Calculated mean nearest-neighbour distance and shear modulus for crystals of two elements

Below you find the mean nearest-neighbour distance and shear modulus of 11 crystals of two elements. None of these values were measured. They were calculated with SevenNet-0 in SevenNet.

```
crystal     structure  mean nearest-neighbour distance (Å)  shear modulus (GPa)
Co9Cu5           Amm2                               2.4330                 48.7
Mg3P2           P-3m1                               2.5876                 28.6
Hf2P            P-62m                               2.6986                 52.4
Al2Au    antifluorite                               2.6259                 18.1
Al3Cu5           P2/m                               2.5659                 33.6
InAs         wurtzite                               2.6799                 16.2
TaAg4            I4/m                               2.8934                 19.5
Mg3In      Cu3Au type                               3.1846                  7.0
V2C             Fd-3m                               2.0219                 74.4
PtAs2            Pa-3                               2.4831                 26.5
CaCl2        fluorite                               2.9243                 10.4
```

Which crystal has the largest mean nearest-neighbour distance? The answer is Mg3In, with 3.1846 Å. The smallest mean nearest-neighbour distance is found for V2C, with 2.0219 Å. There is a tendency in the table. Crystals with a higher shear modulus generally show a smaller mean nearest-neighbour distance. It holds for most crystals, but not necessarily for all.

Be careful with this trend. For Hf2P, the shear modulus is 52.4 GPa and the mean nearest-neighbour distance is 2.6986 Å. For PtAs2, the shear modulus is 26.5 GPa and the mean nearest-neighbour distance is 2.4831 Å. Here the higher shear modulus comes with a mean nearest-neighbour distance that is larger. TaAg4 and InAs give a further exception. Look first at the shear modulus. TaAg4 has 19.5 GPa, and InAs has 16.2 GPa. Now look at the mean nearest-neighbour distance. TaAg4 has 2.8934 Å, and InAs has 2.6799 Å. So the mean nearest-neighbour distance of TaAg4 is larger, even though its shear modulus is higher.